**Density and mean nearest-neighbour distance of crystals of space group Pm that contain antimony**

For 15 crystals of space group Pm that contain antimony we calculated density and mean nearest-neighbour distance with PBEsol, using VASP 6.6.1, and collected the results in the table. The column for mean atomic mass is taken from the formula, not from the calculations.

| crystal | density (g/cm³) | mean atomic mass (u) | mean nearest-neighbour distance (Å) |
|---|---|---|---|
| Ga2Au2Bi3Sb | 10.74 | 160.26 | 2.773 |
| GaIn5Sb6 | 5.65 | 114.53 | 2.766 |
| Cd3Pd3Sb2 | 9.73 | 112.50 | 2.740 |
| CuAg5Sb2 | 9.77 | 105.80 | 2.848 |
| In6Sb3As2P | 5.54 | 102.92 | 2.658 |
| Ga3In3Sb5P | 5.51 | 99.45 | 2.616 |
| GaIn3SbAs3 | 5.57 | 95.09 | 2.580 |
| ReMoSbS2 | 8.52 | 93.61 | 2.420 |
| Ge4BiSb3Se10 | 5.91 | 91.92 | 2.636 |
| AlGa2Sb3 | 5.11 | 88.62 | 2.650 |
| Ga3In5Sb4P4 | 5.23 | 87.14 | 2.545 |
| AlSb3As3P | 5.85 | 81.00 | 2.623 |
| Ga6Sb3As2P | 5.32 | 80.37 | 2.472 |
| Al5InSb2As4 | 4.26 | 66.08 | 2.514 |
| Al10Sb3As2P5 | 3.34 | 46.99 | 2.427 |

The density and the mean atomic mass tend to rise together: a higher density usually comes with a higher mean atomic mass. The tendency does not hold for Ge4BiSb3Se10 and In6Sb3As2P. The density of Ge4BiSb3Se10 is higher, at 5.91 g/cm³ against 5.54 g/cm³, but its mean atomic mass is lower: 91.92 u against 102.92 u. Density is mean atomic mass over volume per atom, so the larger volume per atom of In6Sb3As2P (30.8 Å³ against 25.8 Å³ for Ge4BiSb3Se10) makes it less dense than Ge4BiSb3Se10 despite its heavier atoms. For the 4 crystals that contain aluminium, the mean density is 4.64 g/cm³. For all other crystals it is 7.04 g/cm³.